## Comparison of crystals of space group P-3m1 by density of states near the Fermi level and maximum atomic spin moment

Here you will find 8 crystals of space group P-3m1 with their density of states near the Fermi level and maximum atomic spin moment, each value calculated using r2SCAN+rVV10 as implemented in VASP. Structures were relaxed with PBE first, and the properties were then calculated on those fixed structures with a different method.

```
crystal,DOS within 0.2 eV of the Fermi level (states/eV per atom),max. spin moment of an atom (μB)
TiSn,0.8,1.08
Hf2CrN3,0.3,2.33
CrAuSe2,0.2,3.37
CrAuTe2,0.3,3.58
MnCrSb2,0.4,3.69
MnCrBi2,0.3,3.98
Mn3HgTe4,0.5,4.03
Mn3CdTe4,0.4,4.31
```

The largest maximum atomic spin moment in the table belongs to Mn3CdTe4, at 4.31 μB. At the other end, TiSn has the smallest maximum atomic spin moment, at 1.08 μB. Knowing the density of states near the Fermi level of a crystal here tells you little about its maximum atomic spin moment, because the two do not track each other in any clear way. If you separate out the 4 crystals that contain manganese, their mean maximum atomic spin moment comes to 4.00 μB. The remaining crystals have a mean of 2.59 μB.